Crystals of space group Pmm2: formation energy, density and mean nearest-neighbour distance

Below are formation energy, density and mean nearest-neighbour distance of 6 crystals of space group Pmm2. None of the values is measured. They were computed in CP2K 2026.2 with LDA. The mean atomic mass is not a calculated result. It follows from the formula.

| crystal | formation energy (eV/atom) | mean atomic mass (u) | density (g/cm³) | mean nearest-neighbour distance (Å) |
|---|---|---|---|---|
| ScInTe2H2 | -0.4679 | 69 | 6.224 | 2.26 |
| ScGaTe2H2 | -0.4578 | 62 | 5.918 | 2.20 |
| Cd4TeSeS2 | -0.5365 | 90 | 5.485 | 2.57 |
| ScAlTe2H2 | -0.4962 | 55 | 5.446 | 2.21 |
| Ga2B2SbN3 | 0.0682 | 41 | 4.692 | 1.73 |
| MgMnTeSe | -0.5342 | 71 | 4.348 | 2.54 |

The formation energy and the mean nearest-neighbour distance tend to move in opposite directions. Crystals with a higher formation energy mostly have a smaller mean nearest-neighbour distance. Compare ScInTe2H2 with ScAlTe2H2. The formation energy of ScInTe2H2 is higher, at -0.4679 eV/atom against -0.4962 eV/atom. The mean nearest-neighbour distance of ScInTe2H2 is larger, at 2.26 Å against 2.21 Å. This breaks the trend.

The largest mean nearest-neighbour distance belongs to Cd4TeSeS2, at 2.57 Å. The smallest belongs to Ga2B2SbN3, at 1.73 Å. The series ScAlTe2H2 2.21 Å, ScGaTe2H2 2.20 Å, ScInTe2H2 2.26 Å changes one element, moving down its group. The mean nearest-neighbour distance rises at some steps and falls at others.